Arsenic-doped crystals: calculated substitution energy and distance to the site's neighbours

Using the unnamed code, we computed the substitution energy and distance to the site's neighbours of 12 arsenic-doped crystals at the rVV10 level. The results are listed in the table.

```
crystal      crystal structure                             defect  substitution energy (eV)  mean distance to neighbours (Å)
GaTlSeS                  P-6m2         As-doped, cell of 32 atoms                       1.2                           2.5120
WMoTe4                   P-3m1         As-doped, cell of 36 atoms                       0.6                           2.5659
WMo3Te7Se                 P3m1         As-doped, cell of 48 atoms                       0.6                           2.5678
SnS2                    P6_3mc         As-doped, cell of 24 atoms                       1.5                           2.5798
GeSnSe2                 Pmn2_1         As-doped, cell of 32 atoms                       1.3                           2.6172
NbS2                 CdI2 type         As-doped, cell of 27 atoms                       1.6                           2.6302
GeSn6C5                   P3m1         As-doped, cell of 36 atoms                      −0.2                           2.6401
Sc2GeSb2Te7               P3m1         As-doped, cell of 36 atoms                       1.4                           2.6805
GeSb2Te2Se2                  –  As-doped, sheet, cell of 28 atoms                       0.5                           2.7830
Bi2Te3                    R-3m         As-doped, cell of 35 atoms                       1.0                           2.8916
Bi2S2O                    Cmme         As-doped, cell of 30 atoms                       1.8                           2.9262
Sb2Te2Se                  R-3m         As-doped, cell of 65 atoms                       1.1                           2.9989
```

Across the crystals listed, the distance to the site's neighbours gives no reliable indication of the substitution energy. As-doped WMo3Te7Se and As-doped SnS2 have nearly the same distance to the site's neighbours (2.5678 Å and 2.5798 Å) but clearly different values of the substitution energy (0.6 eV and 1.5 eV). The 3 crystals that contain antimony have a mean distance to the site's neighbours of 2.8208 Å, compared with 2.6590 Å for the remaining crystals.

Each defect is neutral, and its energy is stated for atoms exchanged with the pure elements.